Results for films with (11-20) faces: density of states near the Fermi level, work function and surface energy

This brief records the density of states near the Fermi level, work function and surface energy calculated for 11 films with (11-20) faces. All values came from PBE calculations run in GPAW.

| crystal | crystal structure | film | DOS within 0.2 eV of the Fermi level (states/eV per atom) | work function (eV) | surface energy (J/m²) |
|---|---|---|---|---|---|
| CdSnTe2(11-20) | R-3m | 6.7 Å | 0.34 | 4.57 | 0.33 |
| Nb2C(11-20) | CdI2 type | 6.3 Å | 0.88 | 3.34 | 3.06 |
| MgPb(11-20) | R-3m | 7.1 Å | 0.37 | 3.52 | 0.43 |
| NbMoN2(11-20) | P6_3/mmc | 4.4 Å | 0.83 | 3.81 | 2.58 |
| Ir(11-20) | hcp | 5.5 Å | 1.67 | 4.93 | 2.94 |
| ZrTiN2(11-20) | P-6m2 | 4.6 Å | 0.69 | 3.47 | 2.40 |
| CaGa2(11-20) | P6/mmm | 10.8 Å | 0.81 | 3.97 | 0.97 |
| NiCu(11-20) | R-3m | 5.0 Å | 1.25 | 4.44 | 1.99 |
| AlNiCu(11-20) | P3m1 | 6.7 Å | 0.80 | 4.43 | 1.45 |
| ZrHf3(11-20) | P-6m2 | 4.8 Å | 1.25 | 3.34 | 1.78 |
| IrRu(11-20) | R-3m | 8.1 Å | 1.35 | 4.56 | 2.94 |

Crystals with a higher surface energy mostly had a higher density of states near the Fermi level as well. NbMoN2(11-20) and ZrHf3(11-20) went against this tendency. NbMoN2(11-20) had the higher surface energy (2.58 J/m² against 1.78 J/m²), yet its density of states near the Fermi level (0.83 states/eV per atom) was lower than that of ZrHf3(11-20) (1.25 states/eV per atom).